### Table of density, volume per atom and density of states near the Fermi level for crystals of four elements

Here are 7 crystals of four elements. The density, volume per atom and density of states near the Fermi level in each row come from MS-PBEl calculations run in VASP.

| crystal | density (g/cm³) | volume per atom (Å³) | DOS within 0.2 eV of the Fermi level (states/eV per atom) |
|---|---|---|---|
| TiCrSiC3 (P3m1) | 3.88 | 11.7 | 0.19 |
| BaSc2SnO6 (P4/mmm) | 5.19 | 14.1 | 0.71 |
| SrReTeO6 (P312) | 5.99 | 15.3 | 0.44 |
| AgPbBO4 (I-4) | 6.40 | 14.5 | 0.29 |
| Ba2WMoO6 (Fm-3m) | 7.89 | 13.7 | 0.17 |
| TaWSi2C4 (P3m1) | 8.14 | 12.0 | 0.39 |
| Ta2WCN2 (Pm) | 14.32 | 11.3 | 0.14 |

Crystals with a higher density of states near the Fermi level mostly have a larger volume per atom too. Compare TiCrSiC3 and Ba2WMoO6. The density of states near the Fermi level of TiCrSiC3 is higher, 0.19 states/eV per atom against 0.17 states/eV per atom, but its volume per atom is smaller: 11.7 Å³ against 13.7 Å³. The density of states near the Fermi level ranges from 0.14 states/eV per atom for Ta2WCN2 up to 0.71 states/eV per atom for BaSc2SnO6.